Below are 10 oxygen interstitials with their density of states near the Fermi level and maximum shift of a host atom, each calculated with PBE+D3(BJ) using VASP 6.6.1.

| crystal | crystal structure | defect | DOS within 0.4 eV of the Fermi level (states/eV per atom) | max. shift of a host atom (Å) |
|---|---|---|---|---|
| HfPt2Se6 | P-3m1 | O interstitial, cell of 37 atoms | 0.156 | 1.049 |
| HfTeSe | P3m1 | O interstitial, cell of 28 atoms | 0.184 | 1.021 |
| HfTe2 | CdI2 type | O interstitial, cell of 28 atoms | 0.242 | 0.820 |
| TaNbW2Se8 | Pmm2 | O interstitial, cell of 25 atoms | 0.245 | 0.573 |
| Pt4Te3Se4S | P3m1 | O interstitial, cell of 37 atoms | 0.309 | 0.440 |
| ZrTe2 | CdI2 type | O interstitial, cell of 28 atoms | 0.331 | 0.798 |
| CuTe | Pmmn | O interstitial, cell of 33 atoms | 0.369 | 0.290 |
| TaTe2 | C2/m | O interstitial, cell of 28 atoms | 0.381 | 0.594 |
| TaSe2 | P6_3/mmc | O interstitial, cell of 25 atoms | 0.486 | 0.549 |
| NbSe2 | P6_3/mmc | O interstitial, cell of 25 atoms | 0.530 | 0.511 |

- The O interstitial in HfPt2Se6 shows the largest maximum shift of a host atom in the table, at 1.049 Å, while the O interstitial in CuTe shows the smallest maximum shift of a host atom, at 0.290 Å.
- As a rule, the maximum shift of a host atom is smaller where the density of states near the Fermi level is higher, with some exceptions.
- Against the trend, the maximum shift of a host atom of the O interstitial in TaTe2 is larger than that of the O interstitial in Pt4Te3Se4S, 0.594 Å against 0.440 Å, although its density of states near the Fermi level is higher, 0.381 states/eV per atom against 0.309 states/eV per atom.
- A mean maximum shift of a host atom of 0.963 Å holds for the 3 crystals that contain hafnium, against 0.536 Å for the rest.